# The maximum shift of a host atom, outward shift of the neighbours and gap between filled and empty levels of point defects in crystals that contain oxygen from calculation

This table holds calculated maximum shift of a host atom, outward shift of the neighbours and gap between filled and empty levels for 9 point defects in crystals that contain oxygen. The calculations used PBEsol and were run in Quantum ESPRESSO.

```
crystal    crystal structure                                      defect  max. shift of a host atom (Å)  mean outward shift of neighbours (Å)  gap between filled and empty levels (eV)
BeO                 wurtzite                 O vacancy, cell of 35 atoms                          0.050                                 -0.05                                     4.654
HfTiO4                 I-4m2         Hf-on-Ti antisite, cell of 30 atoms                          0.109                                  0.09                                     2.550
SnSiO4               P-42_1m   O vacancy (3-fold site), cell of 23 atoms                          0.590                                 -0.03                                     1.805
NbGaO4                Pmc2_1   O vacancy (site 2 of 4), cell of 23 atoms                          0.303                                 -0.10                                     0.752
GaCuO2              P6_3/mmc         Ga-on-Cu antisite, cell of 32 atoms                          0.096                                  0.09                                     0.641
Sc2AlInO6                 R3  Sc vacancy (site 1 of 2), cell of 39 atoms                          0.403                                  0.19                                     0.040
Ga2O3                   R-3c                Ga vacancy, cell of 39 atoms                          0.258                                  0.16                                     0.000
BaTiO3                   R3m                Ti vacancy, cell of 34 atoms                          0.278                                  0.22                                     0.000
MnCO3                   R-3c                 C vacancy, cell of 39 atoms                          0.474                                  0.43                                     0.000
```

Crystals with a larger outward shift of the neighbours mostly have a smaller gap between filled and empty levels. The tendency does not hold for the Hf-on-Ti antisite in HfTiO4 and the O vacancy in NbGaO4. With 0.09 Å against -0.10 Å, the Hf-on-Ti antisite in HfTiO4 has the larger outward shift of the neighbours, but its gap between filled and empty levels, 2.550 eV, is larger than that of the O vacancy in NbGaO4, 0.752 eV.